The mean nearest-neighbour distance and formation energy of crystals that contain thallium

None of the values in this table are measured. The mean nearest-neighbour distance and formation energy of these 12 crystals that contain thallium come from PBE calculations carried out in VASP. Unlike the other columns, the mean atomic mass needs no calculation, since the formula alone fixes it.

```
crystal,structure,mean atomic mass (u),mean nearest-neighbour distance (Å),formation energy (eV/atom)
ZnAlTlO4,R3m,52,1.98,-1.6728
MnTl2CoBr6,P-3m1,100,2.78,-0.7388
InTlCu2Se2S2,C2,84,2.42,-0.3422
Cs2TlNiF6,Fm-3m,64,2.27,-2.1961
MgTl2C2,P-3m1,91,2.39,1.2617
Al2Tl2CoAu,R-3m,120,2.60,-0.0289
LiTlSnP2,P-4m2,78,2.71,-0.1099
TiTlPSe5,C2/m,85,2.41,-0.5770
Sc2TlBi3,P-6m2,154,3.05,-0.2837
MgTiTlAg,F-43m,96,2.94,0.0618
TaNbTl6Se8,P-43m,133,2.74,-0.6006
In3TlAs3P,Amm2,101,2.65,-0.1364
```

Of all the crystals listed, Sc2TlBi3 has the largest mean nearest-neighbour distance (3.05 Å) and ZnAlTlO4 the smallest (1.98 Å). You will see that mean atomic mass and mean nearest-neighbour distance tend to rise together: where the mean atomic mass is higher, the mean nearest-neighbour distance is mostly larger as well. MgTl2C2 and LiTlSnP2 run against this: MgTl2C2 has the higher mean atomic mass (91 u against 78 u), yet its mean nearest-neighbour distance is smaller (2.39 Å against 2.71 Å).